The values in this table come from PET-OMAD-S+D3(BJ) calculations in UPET and cover the lattice parameter a and maximum zone-centre phonon frequency without LO shift of 10 crystals of space group P-4m2.

| crystal | a (Å) | max. phonon at Γ, no LO shift (cm⁻¹) |
|---|---|---|
| GaInAs2 | 4.1007 | 247 |
| CdZnS2 | 3.8901 | 317 |
| GaInSb2 | 4.3972 | 211 |
| Cd2TeSe | 4.3967 | 182 |
| Ga2SbAs | 4.1129 | 249 |
| Hg6SeS5 | 4.1448 | 276 |
| AlGa2InAs4 | 4.0338 | 372 |
| GaInN2 | 3.3157 | 623 |
| GaInP2 | 3.9504 | 345 |
| GaBSb2 | 3.9204 | 527 |

Ranking the crystals by maximum zone-centre phonon frequency without LO shift and by lattice parameter a gives broadly opposite orders, with a higher maximum zone-centre phonon frequency without LO shift usually meaning a smaller lattice parameter a. Hg6SeS5 departs from this tendency: its maximum zone-centre phonon frequency without LO shift is higher than that of GaInAs2 (276 cm⁻¹ against 247 cm⁻¹), yet its lattice parameter a is larger (4.1448 Å against 4.1007 Å). The maximum zone-centre phonon frequency without LO shift ranges from 182 cm⁻¹ for Cd2TeSe to 623 cm⁻¹ for GaInN2.